## Calculated minimum direct gaps of crystals of space group R3m

Calculated values (HSE06@PBE, GPAW) of the minimum direct gaps are listed for 15 crystals of space group R3m. The crystal structures were relaxed beforehand with r2SCAN. Mean atomic mass: taken from the formula, not from the calculations.

| crystal | mean atomic mass (u) | minimum direct gap (eV) |
|---|---|---|
| RbClO3 | 33.8 | 6.861 |
| GaBN2 | 27.1 | 4.785 |
| KIO3 | 42.8 | 3.494 |
| GaAlP2 | 39.7 | 2.698 |
| Mg2TeSe | 63.8 | 2.516 |
| BeCd3SeS3 | 65.2 | 2.408 |
| AlGaAsP | 50.7 | 2.011 |
| NaGeI3 | 95.3 | 1.455 |
| AlGa4As5 | 68.0 | 1.412 |
| GaInP2 | 61.6 | 1.398 |
| KGeI3 | 98.5 | 1.395 |
| CsGeI3 | 117.2 | 1.296 |
| RbGeI3 | 107.8 | 1.246 |
| Si3Sn | 50.7 | 0.915 |
| Cd2TeSe | 107.8 | 0.849 |

In most cases, the crystal with the higher mean atomic mass has the smaller minimum direct gap. An exception: the mean atomic mass of NaGeI3 is higher than that of Si3Sn (95.3 u against 50.7 u), but its minimum direct gap is larger (1.455 eV against 0.915 eV). The largest minimum direct gap belongs to RbClO3, at 6.861 eV. The smallest belongs to Cd2TeSe, at 0.849 eV. In the series NaGeI3 1.455 eV, KGeI3 1.395 eV, RbGeI3 1.246 eV, CsGeI3 1.296 eV, one element moves down its group, but the minimum direct gap neither rises nor falls throughout.